**Calculated band gaps of crystals that contain selenium**

For 16 crystals that contain selenium, the band gaps were calculated with HSE06+D3(BJ), using VASP 6.6.1. The values are collected below. All structures used here come from an earlier relaxation with PBEsol. Mean atomic masses are given for comparison. They follow from the formula and are not an output of the calculations.

| crystal | structure | mean atomic mass (u) | band gap (eV) |
|---|---|---|---|
| Li4SeS | P4/mmm | 23 | 3.861 |
| Li8Se3O | Pm-3m | 26 | 3.420 |
| Li2Se | antifluorite | 31 | 3.828 |
| Na2Se | antifluorite | 42 | 3.032 |
| MgZn3SeS3 | Cm | 49 | 3.198 |
| Si2Se3S | C2 | 54 | 3.322 |
| Zn3SeS2 | I-4m2 | 57 | 3.058 |
| GeSeS | Cc | 61 | 2.809 |
| AlInCu2Se4 | I-4 | 73 | 1.466 |
| Cd3SeS2 | I-4m2 | 80 | 1.923 |
| BeCdTeSe | P3m1 | 82 | 1.226 |
| ZnIn2Se4 | I-4 | 87 | 1.921 |
| Cd2HgSeS2 | P3m1 | 95 | 1.173 |
| CdSe | wurtzite | 96 | 1.644 |
| Bi2SeO2 | I4/mmm | 106 | 1.160 |
| Hg4Te3Se | P3m1 | 158 | 0.000 |

Of the crystals in the table, Li4SeS has the largest band gap, 3.861 eV, and Hg4Te3Se the smallest, 0.000 eV. In most cases a crystal whose band gap is larger than another's has a mean atomic mass that is lower. This does not hold for Si2Se3S against Na2Se. With 3.322 eV its band gap is larger than the 3.032 eV of Na2Se, but its mean atomic mass is higher: 54 u compared with 42 u. Split by whether they contain lithium, the crystals give mean band gaps of 3.703 eV (the 3 that do) and 1.995 eV (the rest).